## Calculated maximum shift of a host atom, defect formation energy and outward shift of the neighbours for niobium vacancies in crystals that contain nitrogen

The maximum shift of a host atom, defect formation energy and outward shift of the neighbours of 7 niobium vacancies in crystals that contain nitrogen follow. They were calculated with SevenNet, using SevenNet-0.

| crystal | crystal structure | defect | max. shift of a host atom (Å) | defect formation energy (eV) | mean outward shift of neighbours (Å) |
|---|---|---|---|---|---|
| Ta4Nb2CN5 | Pm | Nb vacancy (6-fold site), cell of 23 atoms | 0.2 | 3.201 | 0.10 |
| Nb2CN | Imm2 | Nb vacancy, cell of 31 atoms | 0.2 | 2.565 | 0.09 |
| ZrNbCN | P4/mmm | Nb vacancy, cell of 31 atoms | 0.1 | 2.513 | 0.09 |
| Ta2NbN3 | P3 | Nb vacancy (6-fold site), cell of 35 atoms | 0.1 | 2.460 | 0.03 |
| TiNb2MoN4 | P-6m2 | Nb vacancy, cell of 31 atoms | 0.2 | 2.174 | 0.04 |
| Ta3Nb4VN8 | Cm | Nb vacancy (site 3 of 4), cell of 31 atoms | 0.1 | 1.772 | 0.06 |
| ZrHf3Nb2N6 | P3m1 | Nb vacancy (site 1 of 2), cell of 35 atoms | 0.1 | 0.808 | 0.03 |

Of the crystals listed, 3 contain carbon. Mean outward shift of the neighbours: 0.09 Å. Mean for the remainder: 0.04 Å. In most cases a higher defect formation energy goes with a larger outward shift of the neighbours. This is a tendency, not a law. An exception: the Nb vacancy in Ta2NbN3 has a higher defect formation energy than the Nb vacancy in Ta3Nb4VN8 (2.460 eV against 1.772 eV). Its outward shift of the neighbours is smaller all the same (0.03 Å against 0.06 Å).

We treat neutral defects only. The reference for exchanged atoms is the pure elements.